Every value in the table below is a calculated one: VASP was used with r2SCAN to obtain the mean nearest-neighbour distance and density of 13 crystals that contain cobalt.

```json
[
  {"crystal": "TiCo2SnO6", "structure": "R3", "mean nearest-neighbour distance (Å)": 1.97, "density (g/cm³)": 5.85},
  {"crystal": "Cr2CoO4", "structure": "spinel", "mean nearest-neighbour distance (Å)": 1.97, "density (g/cm³)": 5.20},
  {"crystal": "Na3In2CoO6", "structure": "C2/m", "mean nearest-neighbour distance (Å)": 2.10, "density (g/cm³)": 5.51},
  {"crystal": "TlCoF3", "structure": "P4/mmm", "mean nearest-neighbour distance (Å)": 2.22, "density (g/cm³)": 7.67},
  {"crystal": "Co2NiSi6", "structure": "P-3m1", "mean nearest-neighbour distance (Å)": 2.28, "density (g/cm³)": 5.06},
  {"crystal": "Co6Ni2Si3Ge", "structure": "Pm", "mean nearest-neighbour distance (Å)": 2.31, "density (g/cm³)": 8.10},
  {"crystal": "ZrCo6Si3Ge3", "structure": "P-6m2", "mean nearest-neighbour distance (Å)": 2.38, "density (g/cm³)": 7.71},
  {"crystal": "Co4RuMo3", "structure": "C2", "mean nearest-neighbour distance (Å)": 2.39, "density (g/cm³)": 9.99},
  {"crystal": "MnCo2Se4", "structure": "C2/m", "mean nearest-neighbour distance (Å)": 2.43, "density (g/cm³)": 6.40},
  {"crystal": "V5MnGa2Co8", "structure": "Amm2", "mean nearest-neighbour distance (Å)": 2.45, "density (g/cm³)": 8.07},
  {"crystal": "VCo3", "structure": "Cu3Au type", "mean nearest-neighbour distance (Å)": 2.46, "density (g/cm³)": 9.00},
  {"crystal": "Hf3Co3Si2Ge", "structure": "P-6", "mean nearest-neighbour distance (Å)": 2.50, "density (g/cm³)": 10.79},
  {"crystal": "In2Co3Bi2", "structure": "C2/m", "mean nearest-neighbour distance (Å)": 2.54, "density (g/cm³)": 9.96}
]
```

If you sort the table by density, you will find that a higher density generally means a larger mean nearest-neighbour distance. One exception is worth pointing out: TiCo2SnO6 has a higher density than Co2NiSi6 (5.85 g/cm³ against 5.06 g/cm³), but its mean nearest-neighbour distance is smaller, 1.97 Å compared with 2.28 Å.